# The minimum direct gaps of crystals of three elements

Here we summarize r2SCAN+rVV10 calculations in VASP of the minimum direct gaps for 17 crystals of three elements. All calculations start from structures relaxed with r2SCAN. Unlike the other columns, the mean atomic mass is taken from the formula rather than calculated.

```json
[
  {"crystal": "AlGa4Sb5", "structure": "I-4m2", "minimum direct gap (eV)": 0.61, "mean atomic mass (u)": 91.47},
  {"crystal": "PbZrO3", "structure": "cubic perovskite", "minimum direct gap (eV)": 2.82, "mean atomic mass (u)": 69.28},
  {"crystal": "BiFeO3", "structure": "R3c", "minimum direct gap (eV)": 1.89, "mean atomic mass (u)": 62.56},
  {"crystal": "YIn4N5", "structure": "I4/mmm", "minimum direct gap (eV)": 0.54, "mean atomic mass (u)": 61.82},
  {"crystal": "AlGa4P5", "structure": "I-4m2", "minimum direct gap (eV)": 1.81, "mean atomic mass (u)": 46.07},
  {"crystal": "In2B3P5", "structure": "Imm2", "minimum direct gap (eV)": 0.56, "mean atomic mass (u)": 41.69},
  {"crystal": "LiInO2", "structure": "I4_1/amd", "minimum direct gap (eV)": 3.18, "mean atomic mass (u)": 38.44},
  {"crystal": "ScGaN2", "structure": "Pmmn", "minimum direct gap (eV)": 1.92, "mean atomic mass (u)": 35.67},
  {"crystal": "YSc4N5", "structure": "R-3m", "minimum direct gap (eV)": 1.17, "mean atomic mass (u)": 33.88},
  {"crystal": "ZrTiO4", "structure": "R-3m", "minimum direct gap (eV)": 2.23, "mean atomic mass (u)": 33.85},
  {"crystal": "In2B3N5", "structure": "Imm2", "minimum direct gap (eV)": 1.76, "mean atomic mass (u)": 33.21},
  {"crystal": "ZrSiO4", "structure": "Pmmm", "minimum direct gap (eV)": 1.94, "mean atomic mass (u)": 30.55},
  {"crystal": "ZrSiO4", "structure": "R-3m", "minimum direct gap (eV)": 1.91, "mean atomic mass (u)": 30.55},
  {"crystal": "Sc3GaO6", "structure": "R3", "minimum direct gap (eV)": 4.96, "mean atomic mass (u)": 30.06},
  {"crystal": "LiGaO2", "structure": "I4_1/amd", "minimum direct gap (eV)": 4.50, "mean atomic mass (u)": 27.17},
  {"crystal": "GaHO2", "structure": "Pmn2_1", "minimum direct gap (eV)": 4.03, "mean atomic mass (u)": 25.68},
  {"crystal": "K3SiF7", "structure": "P4/mbm", "minimum direct gap (eV)": 7.06, "mean atomic mass (u)": 25.31}
]
```

Crystals with a higher mean atomic mass mostly have a smaller minimum direct gap, though the trend is not strict. The trend does not hold for PbZrO3 and YSc4N5. With 69.28 u against 33.88 u, PbZrO3 has the higher mean atomic mass, and still its minimum direct gap, at 2.82 eV, is larger than that of YSc4N5, at 1.17 eV.

The minimum direct gap spans from 0.54 eV for YIn4N5 to 7.06 eV for K3SiF7. The crystals GaHO2 and K3SiF7 have nearly the same mean atomic mass, 25.68 u and 25.31 u, but clearly different values of minimum direct gap, 4.03 eV and 7.06 eV. If we split the table, the 4 crystals that contain nitrogen come to a mean minimum direct gap of 1.35 eV, compared with 2.88 eV for the remaining ones.